This table covers 15 crystals that contain gallium. For each crystal it gives minimum optical phonon frequency and band gap, as calculated with PBE+D3 in CP2K.

```
crystal,structure,min. optical phonon at Γ (cm⁻¹),band gap (eV)
GaBP2,R3m,142.40,0.436
CaGaGeH,P3m1,138.91,0.438
LiGaAg2,Heusler,101.21,0.000
GaSe,P-6m2,88.70,0.675
LaGa3Ag,I-4m2,87.60,0.000
GaAlAs2,P3m1,61.32,0.647
AlGaInAs3,Cm,59.14,0.403
AlGaBi2,P3m1,51.77,0.000
Al2GaSb3,P3m1,47.49,0.483
Ga3SbAs2,I-4m2,34.63,0.000
Al2GaAs3,P3m1,-25.30,1.028
GaIn2Sb3,Imm2,-26.65,0.000
Al2GaAs2P,I-4m2,-37.92,1.343
GaInSe2,P6_3mc,-61.26,0.236
AlGaIn2Sb4,P-4m2,-118.40,0.000
```

The minimum optical phonon frequency does not follow the band gap in any clear way here. Some phonon frequencies in the table may be negative. Each negative value represents an imaginary frequency. An imaginary frequency marks the structure as unstable in this form.